Listed below are the density of states near the Fermi level and Fermi velocity of 11 crystals that contain nickel, as obtained from calculations at the optB88-vdW level with VASP. All structures were first relaxed using PBEsol, and the present calculations were performed on these relaxed structures. It should be added that the mean atomic mass follows from the formula alone and is not an outcome of the calculations.

```
crystal            mean atomic mass (u)  DOS within 0.2 eV of the Fermi level (states/eV per atom)  mean Fermi velocity (×10⁵ m/s)
NiW3 (Cu3Au type)                   153                                                       0.80                             5.0
NiW (CsCl type)                     121                                                       1.30                             3.3
Zn2NiPt (Pmmm)                       96                                                       0.25                             8.2
NiPd (R-3m)                          83                                                       1.56                             2.9
NiPd (CsCl type)                     83                                                       1.63                             3.1
CoNi2Pd (P2/m)                       71                                                       1.38                             2.5
NiCu3 (P-6m2)                        62                                                       0.49                             5.7
MnNi2Ge (Heusler)                    61                                                       0.69                             3.9
FeNi (CsCl type)                     57                                                       1.51                             2.5
VNi2 (Immm)                          56                                                       0.85                             3.6
NiSi2 (fluorite)                     38                                                       0.29                             6.9
```

An inverse relation between Fermi velocity and density of states near the Fermi level is apparent. Crystals whose Fermi velocity is higher generally have a lower density of states near the Fermi level, though not in every case. One departure from the trend concerns NiPd (CsCl type) and CoNi2Pd. With 3.1 ×10⁵ m/s against 2.5 ×10⁵ m/s, NiPd (CsCl type) has the higher Fermi velocity, but its density of states near the Fermi level (1.63 states/eV per atom) is higher than that of CoNi2Pd (1.38 states/eV per atom). Crystals that contain palladium, 3 in number, show a mean Fermi velocity of 2.8 ×10⁵ m/s, while the others show 4.9 ×10⁵ m/s.